Table of electron affinity and ionisation energy: films that contain sulfur

For 10 films that contain sulfur, the electron affinity and ionisation energy given here were computed at the PBEsol level using GPAW. Structural relaxation was carried out beforehand with PBE, and the resulting structures were used without further change.

| crystal | crystal structure | film | electron affinity (eV) | ionisation energy (eV) |
|---|---|---|---|---|
| In2S3(10-11) | R-3c | 8.2 Å | 5.36 | 6.727 |
| PtS(101) | P4_2/mmc | 9.2 Å | 5.28 | 5.478 |
| Ge3SO5(001) | – | 11 Å, S at the surface | 5.06 | 6.648 |
| Sn2TeS3(110) | Imm2 | 5.4 Å | 4.72 | 4.759 |
| CoAuAs2S2(100) | P2_1 | 5.9 Å | 4.61 | 4.636 |
| MnCdS2(100) | Pmn2_1 | 8.2 Å | 4.22 | 5.027 |
| Zn3TeSeS(11-20) | P3m1 | 6.1 Å | 3.72 | 5.665 |
| MgSnS2(110) | P4/mmm | 11.2 Å | 3.44 | 3.542 |
| Pb2SeS(11-20) | R-3m | 4.3 Å | 3.09 | 4.716 |
| CaBe2CS(11-20) | P3m1 | 6.9 Å | 1.57 | 3.543 |

A larger electron affinity usually goes with a higher ionisation energy in this table. One departure concerns Sn2TeS3(110) and Zn3TeSeS(11-20). The electron affinity is 4.72 eV for Sn2TeS3(110) and 3.72 eV for Zn3TeSeS(11-20), while the ionisation energy is 4.759 eV and 5.665 eV respectively, so the ionisation energy of Sn2TeS3(110) is lower despite the larger electron affinity.